# Results for bismuth-doped crystals: change in volume per atom and distance to the site's neighbours

The table lists the calculated change in volume per atom and distance to the site's neighbours of 9 bismuth-doped crystals. All values were obtained with HSE06 in the unnamed code.

| crystal | crystal structure | defect | change in volume (%) | mean distance to neighbours (Å) |
|---|---|---|---|---|
| AlNi | CsCl type | Bi-doped, cell of 32 atoms | 5.7 | 2.7439 |
| Ni3Si | Cu3Au type | Bi-doped, cell of 32 atoms | 3.7 | 2.5840 |
| WSi2 | I4/mmm | Bi-doped, cell of 48 atoms | 2.0 | 2.7330 |
| Pt | fcc | Bi-doped, cell of 27 atoms | 2.0 | 2.8151 |
| TaSi4C5 | P3m1 | Bi-doped, cell of 40 atoms | 1.6 | 2.3992 |
| Mg2Si | antifluorite | Bi-doped, cell of 48 atoms | 1.5 | 2.9457 |
| Au5Sn | R32 | Bi-doped, cell of 24 atoms | 1.3 | 3.0280 |
| W | bcc | Bi-doped, cell of 32 atoms | 1.1 | 2.8320 |
| In | I4/mmm | Bi-doped, cell of 32 atoms | 0.7 | 3.3992 |

- The largest distance to the site's neighbours in the table is found for Bi-doped In, at 3.3992 Å, and the smallest for Bi-doped TaSi4C5, at 2.3992 Å.
- Where the change in volume per atom is larger, the distance to the site's neighbours is mostly smaller.
- One deviation from the trend is found when Bi-doped AlNi is compared with Bi-doped TaSi4C5: with a larger change in volume per atom (5.7 % against 1.6 %), Bi-doped AlNi nevertheless has a distance to the site's neighbours that is larger (2.7439 Å against 2.3992 Å).
- The mean distance to the site's neighbours amounts to 2.6655 Å for the 4 crystals that contain silicon and to 2.9636 Å for all other crystals in the table.